Calculated minimum direct gap and Poisson's ratio are given here for 12 crystals with the fluorite structure. The method is r2SCAN, and the program is VASP 6.6.1.

\begin{tabular}{lrr}
\hline
crystal & minimum direct gap (eV) & Poisson's ratio \\
\hline
CaF2 & 8.24 & 0.288 \\
HfO2 & 4.36 & 0.304 \\
ZrO2 & 4.27 & 0.307 \\
BaCl2 & 6.03 & 0.323 \\
SrCl2 & 5.99 & 0.323 \\
SrBr2 & 4.99 & 0.342 \\
CaCl2 & 5.39 & 0.346 \\
PbF2 & 5.08 & 0.357 \\
CdF2 & 4.23 & 0.361 \\
SnO2 & 2.23 & 0.365 \\
SrI2 & 3.59 & 0.365 \\
HgF2 & 1.44 & 0.411 \\
\hline
\end{tabular}

At 0.411, HgF2 has the highest Poisson's ratio in the table. At the other end stands CaF2, with 0.288. A higher Poisson's ratio mostly goes with a smaller minimum direct gap. This is a tendency, not a strict rule. One exception is CaCl2. Its Poisson's ratio of 0.346 exceeds the 0.307 of ZrO2. Its minimum direct gap, 5.39 eV, is nevertheless larger than the 4.27 eV of ZrO2. The series SrCl2 0.323, SrBr2 0.342, SrI2 0.365 differs in one element only, taken from one group. Each step down raises the Poisson's ratio.